# Crystals of three elements: calculated net spin moment per atom and band gap

For 10 crystals of three elements, we calculated the net spin moment per atom and band gap with HSE03, using the unnamed code. The results are given below. Prior to these calculations, the structures were relaxed with r2SCAN. Unlike the other columns, the mean atomic mass is derived from the formula rather than calculated.

```
crystal           mean atomic mass (u)  net moment per atom (μB)  band gap (eV)
ZrCoF6 (Fm-3m)                   33.02                       0.4           0.00
Ga2CoO4 (spinel)                 37.48                       0.4           3.06
FeHO2 (Pmn2_1)                   22.21                       1.2           2.38
TiNiO3 (R-3)                     30.91                       0.4           3.66
V2CoO4 (spinel)                  32.12                       1.0           0.00
Al2CoO4 (spinel)                 25.27                       0.4           4.51
Fe2CoO4 (spinel)                 33.52                       1.9           1.92
MnHO2 (Pmn2_1)                   21.99                       1.0           1.91
HfFePd6 (P4/mmm)                109.11                       0.6           0.00
LiCo2O4 (spinel)                 26.97                       0.1           0.00
```

Fe2CoO4 has the largest net spin moment per atom in the table, and LiCo2O4 has the smallest net spin moment per atom. The net spin moment per atom and the mean atomic mass show no clear relation in this set. The mean net spin moment per atom is 1.2 μB among the 3 crystals that contain iron and 0.5 μB among the rest.